Below are calculated values for 10 crystals of space group Pm-3m that contain arsenic. The table gives the density and mean nearest-neighbour distance, computed with PBE in GPAW.

```
crystal   density (g/cm³)  mean nearest-neighbour distance (Å)
Sn4Sb3As             6.70                                3.049
Sn4SbAs3             6.61                                2.954
ScSn3As4             6.16                                2.869
As                   6.10                                2.732
Ga3AlAs4             5.73                                2.688
GaAl3As4             4.93                                2.666
Sr3BiAs              4.46                                3.184
Al4As3P              4.16                                2.627
Al4AsP3              3.38                                2.568
Ca3AsN               3.20                                2.583
```

Crystals with a larger mean nearest-neighbour distance mostly have a higher density as well. Compare Sr3BiAs with ScSn3As4. The mean nearest-neighbour distance is 3.184 Å for Sr3BiAs and 2.869 Å for ScSn3As4. The density is 4.46 g/cm³ for Sr3BiAs and 6.16 g/cm³ for ScSn3As4, so it is lower for the crystal with the larger mean nearest-neighbour distance.

The 3 crystals that contain tin have a mean density of 6.49 g/cm³. The others have a mean of 4.57 g/cm³. The density ranges from 3.20 g/cm³ for Ca3AsN to 6.70 g/cm³ for Sn4Sb3As.